# Crystals of space group I4mm that contain silver: volumes per atom

Below are the volumes per atom of 14 crystals of space group I4mm that contain silver, as calculated using r2SCAN in the unnamed code. The mean atomic mass is derived from the formula, not from the calculations.

```
crystal,volume per atom (Å³),mean atomic mass (u)
SrAgGe3,22.0,83
LaAl3Ag,21.1,66
Zr4Ti4CdAg3,19.4,83
Zr4Ti4Ag3Hg,19.4,90
Zr4Ti4Ag3Au,19.1,90
Zr4Ti4ZnAg3,18.9,79
Zr4Ti4CuAg3,18.7,79
KNa2AgO2,18.2,37
Zr4Ti4Cu3Ag,17.8,71
TiAlAg,16.3,61
InNiAg,16.0,94
CuAg2Mo2,15.2,94
AlCuAg,14.3,66
AlCoAg,13.6,65
```

For this set of crystals, knowing the mean atomic mass gives little guide to the volume per atom.